## Table of density of states near the Fermi level, mean nearest-neighbour distance and surface energy for films with (10-10) faces that contain titanium

The table lists density of states near the Fermi level, mean nearest-neighbour distance and surface energy for 12 films with (10-10) faces that contain titanium, calculated with PBE in VASP 6.6.1.

| crystal | crystal structure | film | DOS within 0.2 eV of the Fermi level (states/eV per atom) | mean nearest-neighbour distance (Å) | surface energy (J/m²) |
|---|---|---|---|---|---|
| TiCuSn(10-10) | P6_3mc | 3.8 Å | 1.635 | 2.71 | 1.36 |
| TiVC2(10-10) | R-3m | 4.3 Å | 0.636 | 1.96 | 3.79 |
| Hf2TiCN2(10-10) | P-3m1 | 8.3 Å | 0.431 | 2.08 | 2.73 |
| TiAl3Ni2(10-10) | P-3m1 | 9.7 Å | 0.731 | 2.47 | 1.34 |
| Hf2TiN3(10-10) | P-3m1 | 8.2 Å | 0.462 | 2.09 | 2.60 |
| TiPdGe(10-10) | P-62m | 15.4 Å | 0.768 | 2.57 | 1.69 |
| HfTi2N3(10-10) | P-3m1 | 8.0 Å | 0.518 | 2.03 | 2.51 |
| HfTiC2(10-10) | R-3m | 4.6 Å | 0.847 | 2.07 | 4.00 |
| Ti4Al2CN(10-10) | P-3m1 | 13.1 Å | 0.663 | 2.25 | 2.55 |
| Ti(10-10) | hcp | 10.2 Å | 1.676 | 2.84 | 2.04 |
| TiNbC2(10-10) | R-3m | 5.4 Å | 0.635 | 2.02 | 3.61 |
| TiCuSb(10-10) | P6_3/mmc | 7.8 Å | 0.911 | 2.67 | 0.72 |

On the whole, mean nearest-neighbour distance follows density of states near the Fermi level. Entries with a higher density of states near the Fermi level mostly show a larger mean nearest-neighbour distance. Compare TiVC2(10-10) (density of states near the Fermi level 0.636 states/eV per atom, mean nearest-neighbour distance 1.96 Å) with Hf2TiCN2(10-10) (density of states near the Fermi level 0.431 states/eV per atom, mean nearest-neighbour distance 2.08 Å). Here the crystal with the higher density of states near the Fermi level has the smaller mean nearest-neighbour distance. For the subset of 4 crystals that contain nitrogen, the average density of states near the Fermi level is 0.518 states/eV per atom. The complementary subset averages 0.980 states/eV per atom. The largest value of density of states near the Fermi level is found for Ti(10-10), the smallest for Hf2TiCN2(10-10). The two values are 1.676 states/eV per atom and 0.431 states/eV per atom.